Net spin moment per atom and volume per atom of crystals that contain silicon

This entry covers 15 crystals that contain silicon. Their net spin moment per atom and volume per atom come from PBE+U calculations run in VASP 6.6.1.

| crystal | structure | net moment per atom (μB) | volume per atom (Å³) |
|---|---|---|---|
| Ba2Eu3Si7 | P-62m | 0.00 | 25.9 |
| Sr2CoSi2O7 | P-42_1m | 0.00 | 14.3 |
| KFeSiO4 | Pna2_1 | 0.00 | 16.1 |
| SrVSi3O9 | P-6c2 | 0.00 | 13.1 |
| NaCoSi2O6 | C2/c | 0.00 | 11.1 |
| Mn3SiO5 | C2/m | 0.00 | 12.0 |
| LaCoSi2O7 | Cmme | 0.00 | 11.6 |
| Sr3CoSi2O8 | C2/c | 0.21 | 13.3 |
| VCu2SiO5 | P2_1 | 0.23 | 11.0 |
| Mg3FeSi2O8 | Pmc2_1 | 0.29 | 10.9 |
| GdFe6SiGe5 | Cmcm | 0.30 | 14.1 |
| CrCuSi2O6 | C222 | 0.30 | 14.6 |
| BaEu2Cu4Si16 | I4/mmm | 0.61 | 18.0 |
| GdAu4Si2 | P4_2/mmc | 1.01 | 18.7 |
| EuCo3Si2 | Imma | 1.08 | 14.2 |

The volume per atom does not follow the net spin moment per atom in any clear way here. Of all the crystals listed, Ba2Eu3Si7 comes out with the largest volume per atom (25.9 Å³), while Mg3FeSi2O8 has the smallest (10.9 Å³).